# Crystals of space group Pm: maximum atomic spin moments

Here you find calculated maximum atomic spin moments for 10 crystals of space group Pm. The method is LDA, and the program is VASP 6.6.1. The crystal structures were relaxed beforehand with another method, PBEsol. The mean atomic mass is not a calculated result. It follows from the formula.

```
crystal	max. spin moment of an atom (μB)	mean atomic mass (u)
LaYCo4Au4As4	0.001	110.79
CoAg2Sn	1.253	98.35
Mn2Fe3Ni4Pt3	2.893	91.45
Ni5Pd3	0.721	76.59
ZrIrMo2Si4	0.307	73.46
MnFe4Co3	2.418	56.89
Ta2NbVO8	0.000	52.81
Mg2Cd3Co3O8	2.467	43.16
MgZnCdCuO4	0.532	41.20
MnNiB2P2	1.404	32.87
```

Mn2Fe3Ni4Pt3 has the largest maximum atomic spin moment in the table, with 2.893 μB. Ta2NbVO8 has the smallest maximum atomic spin moment, with 0.000 μB. Plot mean atomic mass against maximum atomic spin moment for these crystals. The points show no clear pattern. 3 crystals in the table contain manganese. Their mean maximum atomic spin moment is 2.238 μB. For the others, the mean is 0.754 μB.